The table lists 17 sheets that contain antimony together with their ionisation energy, band gap and electron affinity, calculated with PBE0@PBE in GPAW 26.7.0. Before these calculations, the structures were relaxed with PBE.

```
crystal        ionisation energy (eV)  band gap (eV)  electron affinity (eV)
BiSb3Se6                         6.22            1.7                    4.57
Bi3SbTe2Se4                      6.41            2.0                    4.40
Bi3SbTe6                         5.91            1.8                    4.07
BiSb5S9                          6.52            1.7                    4.77
BiSbI6                           7.14            3.6                    3.52
MgSbS3                           7.30            3.1                    4.24
BiSb3Te2Se4                      6.25            1.9                    4.36
BiSb5Te9                         5.59            1.6                    4.01
Sb2SeS2                          6.56            1.8                    4.75
SbI3                             7.02            3.5                    3.52
BiSb5Se9                         6.11            1.5                    4.60
Bi2Sb4Te3Se6                     6.11            1.7                    4.41
Bi2Sb2Te2SeS3                    5.90            1.4                    4.52
BiSb3Te6                         5.67            1.7                    3.98
Sb2Se3                           6.06            1.5                    4.53
GaBi2SbTe6                       5.64            1.2                    4.45
BiSbTe2Se                        5.79            1.7                    4.10
```

Crystals with a larger band gap tend to have a higher ionisation energy as well. An exception is BiSb3Te6 compared with BiSb5Se9. Although BiSb3Te6 has the larger band gap, 1.7 eV against 1.5 eV, its ionisation energy of 5.67 eV is lower than the 6.11 eV of BiSb5Se9. Another case of this kind concerns Bi3SbTe6 and BiSb3Se6. Although the band gap of Bi3SbTe6 (1.8 eV) is larger than that of BiSb3Se6 (1.7 eV), the ionisation energy of Bi3SbTe6, 5.91 eV, is lower than the 6.22 eV found for BiSb3Se6. The band gap ranges from 1.2 eV for GaBi2SbTe6 to 3.6 eV for BiSbI6. The mean band gap is 1.8 eV over the 13 crystals that contain bismuth and 2.5 eV over the remaining ones.